This table gives calculated values of the formation energy and band gap for 18 crystals of space group Pm that contain oxygen. All calculations were carried out with PBEsol in VASP.

| crystal | formation energy (eV/atom) | band gap (eV) |
|---|---|---|
| Gd3YSc4O12 | -3.638 | 3.350 |
| MgCd3Sn2O8 | -1.632 | 0.925 |
| VMnS2O2 | -1.295 | 0.000 |
| MgCd7O8 | -1.211 | 0.000 |
| Li5In3O4 | -1.258 | 0.184 |
| ZnBe2CdO4 | -1.892 | 1.418 |
| GdLu4Y3O12 | -3.583 | 3.031 |
| Si2SnCO8 | -1.659 | 0.000 |
| Hf2SiGeO8 | -2.864 | 2.564 |
| Li4Hg2SiGeO8 | -1.837 | 1.393 |
| ScZn2GaIn2O8 | -1.997 | 1.542 |
| Y4S3O3 | -2.873 | 2.163 |
| WGeO5 | -1.813 | 0.934 |
| Ba2Sc4ZrTiO12 | -3.282 | 2.540 |
| BaSn2PbO6 | -1.891 | 0.965 |
| TiTaNbVO8 | -2.789 | 0.000 |
| Mg2Cd3Hg3O8 | -1.120 | 0.147 |
| Mg2Zn4Ga3InO12 | -1.814 | 0.863 |

If the crystals are compared in pairs, the one with the larger band gap usually has the lower formation energy. The trend does not hold everywhere. Compare WGeO5 and TiTaNbVO8, with a band gap of 0.934 eV and 0.000 eV respectively. Although WGeO5 has the larger band gap, its formation energy of -1.813 eV/atom is higher than the -2.789 eV/atom found for TiTaNbVO8. Averaged over the 3 crystals that contain yttrium, the formation energy is -3.365 eV/atom. The remaining crystals average -1.890 eV/atom.